### Table of Fermi velocity, formation energy and lattice parameter c for crystals of space group R3m that contain carbon

Using the unnamed code, the Fermi velocity, formation energy and lattice parameter c of 6 crystals of space group R3m that contain carbon were calculated with HSE06. The results are tabulated below.

| crystal | mean Fermi velocity (×10⁵ m/s) | formation energy (eV/atom) | c (Å) |
|---|---|---|---|
| V2GaC | 4.23 | -0.6276 | 19.368 |
| Nb2GaC | 5.73 | -0.6821 | 20.597 |
| GaMo2C | 6.14 | -0.1473 | 19.861 |
| TaMoCN | 7.27 | -0.4753 | 15.349 |
| ZrTaCN | 8.71 | -1.2174 | 15.718 |
| HfTaCN | 8.82 | -1.1981 | 15.627 |

The largest lattice parameter c in the table is found for Nb2GaC (20.597 Å), the smallest for TaMoCN (15.349 Å). Crystals with a larger lattice parameter c mostly have a lower Fermi velocity. Not all crystals follow this pattern. For Nb2GaC, the lattice parameter c is 20.597 Å and thus larger than the 19.368 Å of V2GaC, while the Fermi velocity of Nb2GaC (5.73 ×10⁵ m/s) is higher than that of V2GaC (4.23 ×10⁵ m/s). A mean lattice parameter c of 15.565 Å is found for the 3 crystals that contain tantalum. For the others, the mean is 19.942 Å.